We run PET-OMAD-S calculations in UPET on 8 crystals that contain carbon and collect their minimum optical phonon frequency, density, maximum zone-centre phonon frequency without LO shift and volume per atom in the table below.

\begin{tabular}{lrrrrr}
\hline
crystal & structure & min. optical phonon at Γ (cm⁻¹) & density (g/cm³) & max. phonon at Γ, no LO shift (cm⁻¹) & volume per atom (Å³) \\
\hline
CO2 & R32 & -228.0 & 2.656 & 1234.2 & 9.171 \\
Si7SnC8 & Pm & 118.6 & 3.886 & 900.2 & 10.988 \\
MgCdC2O6 & R-3 & 124.7 & 4.139 & 1404.0 & 10.300 \\
Mo2Si5C7 & R3m & 62.8 & 4.508 & 864.5 & 10.957 \\
Ti5V2C2N5 & R3m & 105.2 & 5.626 & 700.8 & 9.177 \\
NbC & P6\_3mc & 104.2 & 6.786 & 671.5 & 12.837 \\
TaNb5C6 & P-6m2 & 54.5 & 8.767 & 661.5 & 11.326 \\
HfTaWC3 & I4mm & 85.9 & 14.486 & 686.3 & 11.068 \\
\hline
\end{tabular}

When the density goes up, the maximum zone-centre phonon frequency without LO shift mostly goes down. Take MgCdC2O6 and CO2. The density of MgCdC2O6 is higher, 4.139 g/cm³ against 2.656 g/cm³, but its maximum zone-centre phonon frequency without LO shift, 1404.0 cm⁻¹, is higher than that of CO2, 1234.2 cm⁻¹. Look at the phonon frequencies in this table. A negative number here stands for an imaginary frequency, and that tells us the structure is not stable in this form.